We consider 16 crystals of space group P4/mmm. For each of them, maximum atomic spin moment and volume per atom were calculated with r2SCAN, using VASP.

```
crystal     max. spin moment of an atom (μB)  volume per atom (Å³)
EuPb3                                    6.5                  29.7
AuRh                                     1.1                  15.8
Al6CoAg4Pt                               0.9                  15.0
CoPt                                     2.2                  13.4
Sr2ZrRuO6                                1.6                  13.3
SrNi3O4                                  1.0                  13.0
NiPt                                     0.9                  13.0
Fe6NiPt                                  3.0                  12.3
Ni6PtSn                                  0.8                  12.2
Al6CoNi4Pt                               0.7                  12.1
FeNi2Pd                                  3.3                  12.1
Sr3HfMn2O9                               2.8                  12.1
TiAl2Co3                                 0.8                  12.0
MnNi6Sn                                  3.6                  11.9
VAlCo2                                   1.0                  11.7
HfVN2                                    1.9                  10.3
```

Does the volume per atom follow the maximum atomic spin moment? For these crystals, no clear pattern emerges. Of the crystals in the table, 4 contain aluminium. Their average maximum atomic spin moment is 0.8 μB. For the remaining crystals the average is 2.4 μB.